## Point defects in crystals that contain sulfur: maximum shift of a host atom, defect formation energy and outward shift of the neighbours

This table lists the maximum shift of a host atom, defect formation energy and outward shift of the neighbours of 7 point defects in crystals that contain sulfur, as calculated with PET-OMat-S in UPET.

```
crystal	crystal structure	defect	max. shift of a host atom (Å)	defect formation energy (eV)	mean outward shift of neighbours (Å)
MgZnCdS3	P3m1	Mg-on-Zn antisite, cell of 24 atoms	0.1	-1.279	0.067
Mg8SeS7	P3m1	Mg vacancy (site 4 of 8), cell of 47 atoms	0.1	5.634	0.064
Zn2SeS	P3m1	Zn vacancy (next to 3 S and 1 Se), +1% biaxial strain in the (0001) plane, cell of 35 atoms	0.2	3.438	-0.009
Y2CS	R-3m	C-on-S antisite, cell of 28 atoms	0.2	5.904	-0.151
MgGeCS	Pmm2	S-on-Ge antisite, cell of 32 atoms	0.4	1.822	-0.158
ZnCd6S7	R3	S vacancy (site 1 of 3), cell of 27 atoms	0.6	2.547	-0.205
Ga4In2SeS5	–	Ga vacancy (site 3 of 4), sheet, cell of 35 atoms	1.2	2.217	-0.675
```

With 5.904 eV, the C-on-S antisite in Y2CS has the highest defect formation energy listed, while the Mg-on-Zn antisite in MgZnCdS3 has the lowest at −1.279 eV. In these data, maximum shift of a host atom and defect formation energy do not appear to be related in any clear way. Defect formation energy averages 1.569 eV among the 3 crystals that contain zinc and 3.894 eV among the others. Neutral defects are assumed throughout, and the energies are for exchange of atoms with the pure elements.